### Calculated work function and surface energy of films that contain nickel

Below are the work function and surface energy for 15 films that contain nickel. I obtained every value from PBEsol calculations run in GPAW.

| crystal | crystal structure | film | work function (eV) | surface energy (J/m²) |
|---|---|---|---|---|
| Ti2NiIrSi2(100) | Pmn2_1 | 5.6 Å | 4.58 | 2.8 |
| CoNiCu(010) | Imm2 | 8.8 Å | 4.95 | 2.4 |
| CoNi2Cu(110) | Pmm2 | 4.0 Å | 5.13 | 2.1 |
| AlNi(11-20) | R-3m | 4.1 Å | 4.41 | 2.0 |
| NiPdSi2(010) | Pmc2_1 | 5.8 Å | 4.35 | 2.0 |
| Al2CoNi(100) | Pmma | 8.1 Å | 4.90 | 2.0 |
| ZrNi4As2(001) | P4_2/mnm | 9.3 Å | 4.57 | 1.9 |
| NiIrGe(001) | P4/nmm | 18.3 Å | 4.97 | 1.8 |
| Al4NiRu(11-20) | R-3m | 6.1 Å | 4.42 | 1.6 |
| NiAg(110) | CsCl type | 8.5 Å | 4.81 | 1.5 |
| NiSi2(110) | fluorite | 9.5 Å | 4.84 | 1.4 |
| InNi2Sb(100) | Pmn2_1 | 7.6 Å | 4.56 | 1.3 |
| InNiAuSn(11-20) | P3m1 | 8.3 Å | 4.47 | 1.1 |
| NiS(001) | rock salt | 14.0 Å | 5.25 | 0.3 |
| MgNiTe4(001) | P2_1/c | 6.7 Å | 4.82 | 0.3 |

I see no clear relation between work function and surface energy in this table. NiS(001) comes out with the largest work function in the table, 5.25 eV, while the smallest work function, 4.35 eV, belongs to NiPdSi2(010). Among the crystals that contain cobalt, 3 in all, the work function averages 4.99 eV, against 4.67 eV for the others. I compared Ti2NiIrSi2(100) and InNi2Sb(100), whose work function is almost the same at 4.58 eV and 4.56 eV. Their surface energy, however, is clearly different, 2.8 J/m² for the first and 1.3 J/m² for the second.